### Minimum optical phonon frequency, c-axis product of resistivity and mean free path, longitudinal speed of sound and c-axis Drude plasma energy for a set of crystals of four elements

This table holds calculated minimum optical phonon frequency, c-axis product of resistivity and mean free path, longitudinal speed of sound and c-axis Drude plasma energy for 8 crystals of four elements. The method is PBEsol, the unnamed program.

```json
[
  {"crystal": "ZrTaCN (P4/mmm)", "min. optical phonon at Γ (cm⁻¹)": 179, "c-axis product of resistivity and mean free path (×10⁻¹⁶ Ω m²)": 7.0, "longitudinal speed of sound (km/s)": 7.16, "c-axis Drude plasma energy (eV)": 8.041},
  {"crystal": "ZrHfAsC (P3m1)", "min. optical phonon at Γ (cm⁻¹)": 147, "c-axis product of resistivity and mean free path (×10⁻¹⁶ Ω m²)": 30.2, "longitudinal speed of sound (km/s)": 4.98, "c-axis Drude plasma energy (eV)": 2.574},
  {"crystal": "ZrHfTiN3 (I4mm)", "min. optical phonon at Γ (cm⁻¹)": 145, "c-axis product of resistivity and mean free path (×10⁻¹⁶ Ω m²)": 16.6, "longitudinal speed of sound (km/s)": 7.40, "c-axis Drude plasma energy (eV)": 4.386},
  {"crystal": "WMoSi2Ge2 (P4/mmm)", "min. optical phonon at Γ (cm⁻¹)": 136, "c-axis product of resistivity and mean free path (×10⁻¹⁶ Ω m²)": 36.6, "longitudinal speed of sound (km/s)": 6.76, "c-axis Drude plasma energy (eV)": 2.983},
  {"crystal": "TiAgRuW (P4mm)", "min. optical phonon at Γ (cm⁻¹)": 120, "c-axis product of resistivity and mean free path (×10⁻¹⁶ Ω m²)": 47.4, "longitudinal speed of sound (km/s)": 4.85, "c-axis Drude plasma energy (eV)": 2.129},
  {"crystal": "TaNb2MoC2 (P3m1)", "min. optical phonon at Γ (cm⁻¹)": 80, "c-axis product of resistivity and mean free path (×10⁻¹⁶ Ω m²)": 15.0, "longitudinal speed of sound (km/s)": 6.48, "c-axis Drude plasma energy (eV)": 4.106},
  {"crystal": "AlCuAgIr (P3m1)", "min. optical phonon at Γ (cm⁻¹)": 63, "c-axis product of resistivity and mean free path (×10⁻¹⁶ Ω m²)": 11.6, "longitudinal speed of sound (km/s)": 4.81, "c-axis Drude plasma energy (eV)": 5.825},
  {"crystal": "AgAuPd2Sn2 (P-3m1)", "min. optical phonon at Γ (cm⁻¹)": 38, "c-axis product of resistivity and mean free path (×10⁻¹⁶ Ω m²)": 21.1, "longitudinal speed of sound (km/s)": 3.74, "c-axis Drude plasma energy (eV)": 4.598}
]
```

- Crystals with a higher minimum optical phonon frequency mostly have a higher longitudinal speed of sound as well.
- One exception is ZrHfAsC. Its minimum optical phonon frequency is higher than that of WMoSi2Ge2, 147 cm⁻¹ against 136 cm⁻¹, but its longitudinal speed of sound is lower, 4.98 km/s against 6.76 km/s.
- The highest minimum optical phonon frequency in the table belongs to ZrTaCN, 179 cm⁻¹, the lowest to AgAuPd2Sn2, 38 cm⁻¹.
- ZrHfAsC and ZrHfTiN3 have nearly the same minimum optical phonon frequency, 147 cm⁻¹ and 145 cm⁻¹, but clearly different longitudinal speeds of sound, 4.98 km/s and 7.40 km/s.
- For the 3 crystals that contain zirconium, the mean minimum optical phonon frequency is 157 cm⁻¹. For the rest it is 87 cm⁻¹.